The table below lists the maximum atomic spin moment and maximum gap near the Fermi level of 11 point defects in crystals that contain cadmium, as they were calculated with r2SCAN in the unnamed plane-wave code. The crystal structures had been relaxed beforehand with PBE.

```
crystal      crystal structure                                                               defect  max. spin moment of an atom (μB)  max. gap near the Fermi level (eV)
Cd2SnO4                   Pbam                                         Cd vacancy, cell of 27 atoms                              0.28                               0.730
MgZnCdO3                  P3m1                                           Li-doped, cell of 24 atoms                              0.13                               1.738
Li2Mn3CdO8                R-3m                                         Li vacancy, cell of 27 atoms                              2.59                               1.613
Zn5CdO6                   P3m1                                           Cu-doped, cell of 36 atoms                              0.63                               0.293
ZnCdO2                    Pmm2  Cd vacancy, +1% biaxial strain in the (100) plane, cell of 31 atoms                              0.31                               0.469
GaInCdSe4                  I-4                                           Pb-doped, cell of 35 atoms                              0.14                               0.560
MnCd2S3                   P3m1                                            P-doped, cell of 24 atoms                              4.21                               0.977
MgZnCd2S2O2               Amm2                                            N-doped, cell of 32 atoms                              0.53                               0.965
NbVZnCdO7                   P1                                           Al-doped, cell of 44 atoms                              0.68                               2.307
CdSO4                   Pmn2_1                                           Cu-doped, cell of 24 atoms                              0.70                               2.171
CdSnF6                     R-3   Ga-doped, +3% biaxial strain in the (0001) plane, cell of 32 atoms                              0.15                               4.456
```

No clear relation between the maximum atomic spin moment and the maximum gap near the Fermi level appeared in this table. Among the crystals of the table, Ga-doped CdSnF6 had the largest maximum gap near the Fermi level, at 4.456 eV, and Cu-doped Zn5CdO6 the smallest, at 0.293 eV.